The table below lists the formation energy, lattice parameter c and lattice parameter b of 7 crystals of space group C222 that contain tin. I calculated all values with LDA in the unnamed plane-wave code.

```
crystal,formation energy (eV/atom),c (Å),b (Å)
AuPdSn8,-0.21,6.4333,11.4263
NiAuSn8,-0.14,6.3656,11.3377
CoAuSn8,-0.13,6.3283,11.2268
AgAuSn8,-0.06,6.4750,11.6436
CuAuSn8,-0.06,6.3772,11.5457
WMo2Sn6,0.20,7.3602,8.9032
W2MoSn6,0.31,7.3690,8.9040
```

The formation energy ranges from -0.21 eV/atom for AuPdSn8 to 0.31 eV/atom for W2MoSn6. Crystals with a higher formation energy mostly have a larger lattice parameter c as well. CoAuSn8 and AuPdSn8 go against this: with -0.13 eV/atom against -0.21 eV/atom, CoAuSn8 has the higher formation energy, while its lattice parameter c (6.3283 Å) is smaller than that of AuPdSn8 (6.4333 Å).